### Table of surface energy and mean nearest-neighbour distance for films with (010) faces that contain oxygen

For 19 films with (010) faces that contain oxygen, the surface energy and mean nearest-neighbour distance were calculated with SevenNet-0, using SevenNet. The table collects the results.

| crystal | crystal structure | film | surface energy (J/m²) | mean nearest-neighbour distance (Å) |
|---|---|---|---|---|
| Ca2PbO4(010) | Pbam | 14.6 Å | 0.968 | 2.2298 |
| Ba2LaTaO6(010) | C2/m | 9.1 Å | 0.997 | 2.1746 |
| La2ScInO6(010) | P2_1/c | 11.5 Å | 0.997 | 2.1644 |
| Na2ZnSnO4(010) | C2/m | 7.9 Å | 1.122 | 2.1051 |
| HfSnO4(010) | Cmmm | 10.3 Å | 1.173 | 2.0354 |
| SrZnO2(010) | Pnma | 5.0 Å | 1.209 | 2.0338 |
| HfO2(010) | Pnma | 8.2 Å | 1.133 | 2.0236 |
| MgZn2O3(010) | Imm2 | 19.4 Å | 0.917 | 1.9738 |
| TiTaO4(010) | Cmmm | 3.4 Å | 0.792 | 1.9612 |
| TiRuO4(010) | Cmmm | 13.3 Å | 0.578 | 1.9100 |
| TiGeO4(010) | Cmmm | 9.6 Å | 0.832 | 1.9026 |
| Si2P2O(010) | Cmc2_1 | 9.5 Å | 0.505 | 1.8873 |
| AlInCu2O4(010) | C2/m | 7.6 Å | 0.692 | 1.8835 |
| ZrTiO4(010) | P2_1/m | 5.8 Å | 0.340 | 1.8715 |
| VInO4(010) | P2/c | 17.2 Å | 0.456 | 1.8573 |
| GeO2(010) | Pbcn | 5.4 Å | 0.961 | 1.8332 |
| Sc2TiSiO7(010) | Cm | 4.3 Å | 1.332 | 1.7888 |
| SiGeO4(010) | P2_1/c | 8.6 Å | 0.846 | 1.7783 |
| SiGeN2O(010) | Cc | 8.5 Å | 1.761 | 1.6897 |

Knowing the mean nearest-neighbour distance of a crystal here says little about its surface energy. The largest mean nearest-neighbour distance belongs to Ca2PbO4(010) (2.2298 Å), the smallest mean nearest-neighbour distance to SiGeN2O(010) (1.6897 Å).